Listed: band gap, mean nearest-neighbour distance and formation energy of 15 crystals that contain sodium, computed with AM05 in VASP. Calculated band gaps at the AM05 level are usually lower than measured ones.

```
crystal	band gap (eV)	mean nearest-neighbour distance (Å)	formation energy (eV/atom)
Na2AlGaS4 (I-4)	3.2	2.3952	-1.0254
Na2Mg2CS (P4mm)	0.7	2.4536	-0.1539
NaCuCl2 (P4/mmm)	0.3	2.6386	-0.8913
Na2LiCuSe2 (P-6m2)	0.3	2.6433	-0.8189
NaCu2 (cubic Laves)	0.0	2.6703	0.1870
Na3Tl2Ag3Se4 (Cm)	1.1	2.7174	-0.4578
K2Na3Ag3Se4 (Cm)	1.0	2.7413	-0.6988
NaPt2 (cubic Laves)	0.0	2.7935	-0.2561
NaHgCl2 (P4/mmm)	0.0	2.8030	-0.9674
Na2LiCuTe2 (P-6m2)	0.7	2.8314	-0.6614
NaBr (P6_3/mmc)	4.1	2.9158	-1.5599
NaBr (rock salt)	4.1	2.9997	-1.5862
NaBr (NiAs type)	3.6	3.0334	-1.5319
NaBr (CsCl type)	3.0	3.2051	-1.4452
KNa2Sb (Heusler)	0.7	3.3551	-0.3948
```

Where the formation energy is higher, the band gap is usually smaller. Compare Na2Mg2CS (formation energy -0.1539 eV/atom, band gap 0.7 eV) with NaHgCl2 (formation energy -0.9674 eV/atom, band gap 0.0 eV). Na2Mg2CS has the higher formation energy, yet the larger band gap. A mean band gap of 3.7 eV is found for the 4 crystals that contain bromine, against 0.7 eV for the rest.